The table below lists the transverse speed of sound, elastic constant C44, lattice parameter a and elastic constant C12 of 10 crystals of the Cu3Au type, as calculated with PBE in GPAW 26.7.0.

<table>
<tr><th>crystal</th><th>transverse speed of sound (km/s)</th><th>C44 (GPa)</th><th>a (Å)</th><th>C12 (GPa)</th></tr>
<tr><td>Ag3Hg</td><td>1.37</td><td>32.21</td><td>4.229</td><td>74.0</td></tr>
<tr><td>YIn3</td><td>1.89</td><td>27.00</td><td>4.638</td><td>39.2</td></tr>
<tr><td>Ti3Au</td><td>1.91</td><td>36.36</td><td>4.076</td><td>118.7</td></tr>
<tr><td>GaPt3</td><td>2.10</td><td>94.06</td><td>3.940</td><td>176.4</td></tr>
<tr><td>Cu3Ge</td><td>2.19</td><td>48.09</td><td>3.732</td><td>103.3</td></tr>
<tr><td>Rh3Ge</td><td>2.28</td><td>100.51</td><td>3.853</td><td>197.7</td></tr>
<tr><td>MnCu3</td><td>2.44</td><td>77.02</td><td>3.711</td><td>107.8</td></tr>
<tr><td>Ni3Pt</td><td>2.71</td><td>123.05</td><td>3.655</td><td>166.0</td></tr>
<tr><td>VPd3</td><td>2.84</td><td>110.35</td><td>3.898</td><td>144.2</td></tr>
<tr><td>NbRh3</td><td>3.60</td><td>178.68</td><td>3.896</td><td>177.9</td></tr>
</table>

By and large, elastic constant C44 and transverse speed of sound rise together in this table, with a higher elastic constant C44 usually meaning a higher transverse speed of sound. An exception is Ag3Hg: its elastic constant C44 is higher than that of YIn3 (32.21 GPa against 27.00 GPa), yet its transverse speed of sound is lower (1.37 km/s against 1.89 km/s). Of all the crystals listed, NbRh3 has the highest transverse speed of sound (3.60 km/s) and Ag3Hg the lowest (1.37 km/s).